## Calculated surface energy and mean nearest-neighbour distance of films with (10-10) faces

This table gives the surface energy and mean nearest-neighbour distance of 8 films with (10-10) faces. All values were calculated with PET-OMAD-S using UPET 0.3.1.

\begin{tabular}{lrrrr}
\hline
crystal & crystal structure & film & surface energy (J/m²) & mean nearest-neighbour distance (Å) \\
\hline
Al(10-10) & P6\_3/mmc & 7.4 Å & 0.97 & 2.81 \\
V2N3(10-10) & P-3m1 & 4.8 Å & 2.26 & 1.66 \\
WAs(10-10) & wurtzite & 5.2 Å & 0.95 & 2.51 \\
Ta2Nb2BC(10-10) & P-3m1 & 8.1 Å & 3.13 & 2.17 \\
MgZrN2(10-10) & R-3m & 3.7 Å & 2.20 & 2.02 \\
MgSn2Br6(10-10) & P-31m & 12.2 Å & 0.17 & 2.71 \\
InP(10-10) & wurtzite & 14.4 Å & 0.61 & 2.52 \\
PtTeSe(10-10) & P-3m1 & 17.0 Å & 0.75 & 2.58 \\
\hline
\end{tabular}

Of the crystals in the table, Al(10-10) has the largest mean nearest-neighbour distance (2.81 Å) and V2N3(10-10) the smallest (1.66 Å). There is a general tendency for the mean nearest-neighbour distance to be smaller when the surface energy is higher. For Al(10-10) and InP(10-10), the trend is reversed: Al(10-10) has the higher surface energy of the two (0.97 J/m² and 0.61 J/m²), but the mean nearest-neighbour distance of Al(10-10) (2.81 Å) is larger than that of InP(10-10) (2.52 Å).